For a first look at crystals that contain silver, the table shows the density of states near the Fermi level and Fermi velocity of 13 of them, as calculated with PBE in CP2K. Keep in mind that the structures were first relaxed with r2SCAN, and only then were the values calculated with another method. You do not need a calculation for the mean atomic mass: it comes straight from the formula.

| crystal | structure | DOS within 0.2 eV of the Fermi level (states/eV per atom) | mean Fermi velocity (×10⁵ m/s) | mean atomic mass (u) |
|---|---|---|---|---|
| TiAgRuW | P4mm | 0.561 | 3.4 | 110.2 |
| Ga3Ag | Cmmm | 0.354 | 11.3 | 79.3 |
| AgSn3 | Cmmm | 0.427 | 9.0 | 116.0 |
| GaAgTe2 | R-3m | 0.533 | 6.6 | 108.2 |
| InCuAg2 | P-6m2 | 0.273 | 10.6 | 98.5 |
| In3Ag | Cmmm | 0.396 | 11.4 | 113.1 |
| HfGa2Ag | P4/mmm | 0.317 | 7.3 | 106.5 |
| TiZnAg2 | Heusler | 0.481 | 4.2 | 82.2 |
| Ag3Sb | Pmm2 | 0.297 | 9.3 | 111.3 |
| Al3Ag | Cmmm | 0.341 | 10.5 | 47.2 |
| AgBi3 | Cmmm | 0.525 | 8.2 | 183.7 |
| AgAuSeS | R3m | 0.826 | 4.5 | 104.0 |
| AgPt3 | Cu3Au type | 0.939 | 4.2 | 173.3 |

Of all the crystals in the table, AgPt3 has the highest density of states near the Fermi level, 0.939 states/eV per atom, and InCuAg2 has the lowest, 0.273 states/eV per atom. The Fermi velocity and the density of states near the Fermi level tend to move in opposite directions: where the Fermi velocity is higher, the density of states near the Fermi level is mostly lower. In3Ag and Ag3Sb go against this. With 11.4 ×10⁵ m/s, In3Ag has the higher Fermi velocity (for Ag3Sb it is 9.3 ×10⁵ m/s), but the density of states near the Fermi level of In3Ag, 0.396 states/eV per atom, is higher than that of Ag3Sb, 0.297 states/eV per atom. For Al3Ag 0.341 states/eV per atom, Ga3Ag 0.354 states/eV per atom, In3Ag 0.396 states/eV per atom, where one element moves down its group and the rest stays the same, the density of states near the Fermi level grows from each crystal to the next.